Calculated quantities: gap between filled and empty levels and maximum atomic spin moment. Set: 9 point defects in crystals that contain molybdenum. Method: HSE06. Program: VASP 6.6.1. The crystal structures were relaxed beforehand with PBEsol.

| crystal | crystal structure | defect | gap between filled and empty levels (eV) | max. spin moment of an atom (μB) |
|---|---|---|---|---|
| MnMoO4 | P2/c | W-doped, cell of 24 atoms | 1.64 | 4.4 |
| MoO3 | P2_1/c | Y-doped, cell of 32 atoms | 0.92 | 0.7 |
| MoTeS | – | 8.33% P, sheet | 0.72 | 0.2 |
| WMoS4 | – | 25% Ga, sheet | 0.65 | 0.5 |
| Mo4Te4SeS3 | – | Mo vacancy (next to 2 S, 1 Se and 3 Te), sheet, cell of 35 atoms | 0.49 | 0.4 |
| Mo4Se7S | – | Mo vacancy (next to 6 Se), sheet, cell of 35 atoms | 0.48 | 0.3 |
| MoSe2 | – | 14.3% Nb, sheet | 0.16 | 0.2 |
| MoSeS | – | 25% As, sheet | 0.13 | 0.3 |
| CaCdMo2O8 | I-4 | Ta-doped, cell of 24 atoms | 0.00 | 0.2 |

On the whole, gap between filled and empty levels follows maximum atomic spin moment. Entries with a larger maximum atomic spin moment mostly show a larger gap between filled and empty levels. The Mo vacancy in Mo4Se7S and MoTeS with 8.33% P deviate from this tendency. The Mo vacancy in Mo4Se7S has the larger maximum atomic spin moment of the two (0.3 μB against 0.2 μB), yet its gap between filled and empty levels is smaller than that of MoTeS with 8.33% P (0.48 eV against 0.72 eV). Averaged over the 4 crystals that contain selenium, the gap between filled and empty levels is 0.32 eV. Averaged over the rest, it is 0.79 eV.